**Point defects in crystals that contain silicon: substitution energy, distance to the site's neighbours and change in volume per atom**

This page collects substitution energy, distance to the site's neighbours and change in volume per atom for 7 point defects in crystals that contain silicon. All values come from PET-MAD-S 1.6 calculations in UPET.

| crystal | crystal structure | defect | substitution energy (eV) | mean distance to neighbours (Å) | change in volume (%) |
|---|---|---|---|---|---|
| ZrSiC2 | P3m1 | Sc-doped, cell of 32 atoms | 0.59 | 2.156 | -0.54 |
| Hf2Ni2Si3 | Cmcm | As-doped, cell of 28 atoms | 0.75 | 2.394 | 0.72 |
| Sc2AlSi2 | P4/mbm | Tl-doped, cell of 30 atoms | 1.34 | 2.751 | 1.78 |
| ZrCuSiAs | P4/nmm | Ta-doped, cell of 32 atoms | 1.57 | 2.723 | -1.24 |
| SiSnC2 | I-42d | Pb-doped, cell of 32 atoms | 1.68 | 2.262 | 0.82 |
| NiSi | P2_13 | Sb-doped, cell of 32 atoms | 2.09 | 2.681 | 4.56 |
| SiC | P6_3mc | Sb-doped, cell of 32 atoms | 3.84 | 2.053 | 2.93 |

Sb-doped SiC shows the highest substitution energy in the table, at 3.84 eV, while Sc-doped ZrSiC2 has the lowest, at 0.59 eV. As a rule, where the substitution energy is higher, the change in volume per atom is larger too. The tendency does not hold for Ta-doped ZrCuSiAs and As-doped Hf2Ni2Si3. With 1.57 eV against 0.75 eV, Ta-doped ZrCuSiAs has the higher substitution energy, yet its change in volume per atom (-1.24 %) is smaller than that of As-doped Hf2Ni2Si3 (0.72 %). The defects are neutral, and their energies refer to atoms exchanged with the pure elements.